We calculated the effective electron mass and volume per atom of 7 crystals of space group P3m1. The method was PBE. The program was the unnamed code. The results are collected in the table below. Note the mean atomic mass in the table. It depends only on the formula and is not a calculation result.

```json
[
  {"crystal": "ZrSi3C4", "electron mass (mₑ)": 0.7, "mean atomic mass (u)": 27.94, "volume per atom (Å³)": 11.9},
  {"crystal": "ZrSiC2", "electron mass (mₑ)": 0.6, "mean atomic mass (u)": 35.83, "volume per atom (Å³)": 13.4},
  {"crystal": "ZnPbS2", "electron mass (mₑ)": 0.5, "mean atomic mass (u)": 84.17, "volume per atom (Å³)": 27.0},
  {"crystal": "MgPbS2", "electron mass (mₑ)": 0.5, "mean atomic mass (u)": 73.91, "volume per atom (Å³)": 28.9},
  {"crystal": "Cd4Pb2TeS5", "electron mass (mₑ)": 0.3, "mean atomic mass (u)": 96.00, "volume per atom (Å³)": 30.4},
  {"crystal": "CdPbS2", "electron mass (mₑ)": 0.4, "mean atomic mass (u)": 95.93, "volume per atom (Å³)": 30.7},
  {"crystal": "HgPbS2", "electron mass (mₑ)": 0.2, "mean atomic mass (u)": 117.98, "volume per atom (Å³)": 31.3}
]
```

The effective electron mass is largest for ZrSi3C4. Its value is 0.7 mₑ. The effective electron mass is smallest for HgPbS2. Its value is 0.2 mₑ. The effective electron mass and the mean atomic mass tend to move in opposite directions. Where the effective electron mass is larger, the mean atomic mass is usually lower. A few crystals may not follow this. Consider ZnPbS2 0.5 mₑ, CdPbS2 0.4 mₑ, HgPbS2 0.2 mₑ. From one crystal to the next, one element is replaced by the next heavier one in its group. Each time, the effective electron mass decreases.